I've put the defect formation energy and maximum shift of a host atom of 18 point defects in crystals that contain silicon into the table below. The figures come from MACE-MPA-0 calculations run in MACE.

```
crystal      crystal structure                                                           defect  defect formation energy (eV)  max. shift of a host atom (Å)
Si2Ge3C                   P3m1                                 O interstitial, cell of 25 atoms                        -2.846                           0.46
Si4GeC                    P3m1                                 O interstitial, cell of 25 atoms                        -2.328                           0.48
Hf2Si                   I4/mcm                                 H interstitial, cell of 25 atoms                        -0.664                           0.05
CoNi3Si8                  Pmmm               Co-on-Si antisite (next to 4 Ni), cell of 24 atoms                        -0.255                           0.29
TiNiSi4                   R-3m               Ti-on-Si antisite (10-fold site), cell of 24 atoms                        -0.041                           0.22
SiSn3C4                  P-43m                                 H interstitial, cell of 33 atoms                         0.712                           0.23
LaCoSi                  P4/nmm                              Si-on-Co antisite, cell of 24 atoms                         0.886                           0.13
NiPdSi                   P-62m      Pd-on-Si antisite (next to 3 Ni and 6 Pd), cell of 27 atoms                         1.696                           0.19
ZrCuSiAs                P4/nmm                              Zr-on-Si antisite, cell of 32 atoms                         2.175                           0.11
NbInSi2O8                I-4m2                Nb-on-Si antisite (site 1 of 2), cell of 36 atoms                         2.233                           0.21
WSiC2                   P6_3mc                 Si-on-C antisite (3-fold site), cell of 32 atoms                         2.274                           0.40
W2MoSi6                   C222  W-on-Si antisite (next to 3 Mo, 5 Si and 2 W), cell of 36 atoms                         2.338                           0.06
Si5Ge7                      Cm                       Ge vacancy (site 2 of 7), cell of 23 atoms                         2.452                           0.36
Si13Ge                     R3m                      Si vacancy (site 2 of 13), cell of 41 atoms                         2.684                           0.43
HfTi3Ni4Si4              P-43m                                     Ti vacancy, cell of 23 atoms                         3.331                           0.04
SiSn3O8                   Immm                       O vacancy (next to 1 Si), cell of 35 atoms                         3.896                           0.79
Cd3SiO5                 P4/nmm                       Cd vacancy (5-fold site), cell of 35 atoms                         4.490                           0.14
ZrSi3O8                   Cmmm                       O vacancy (next to 3 Si), cell of 23 atoms                         5.722                           0.28
```

As far as this table goes, knowing the defect formation energy of a crystal tells you little about its maximum shift of a host atom. If you take the 4 crystals that contain germanium, their mean maximum shift of a host atom comes to 0.43 Å, against 0.22 Å for the remainder.

All defects here are neutral, with energies given for exchange of atoms with the pure elements.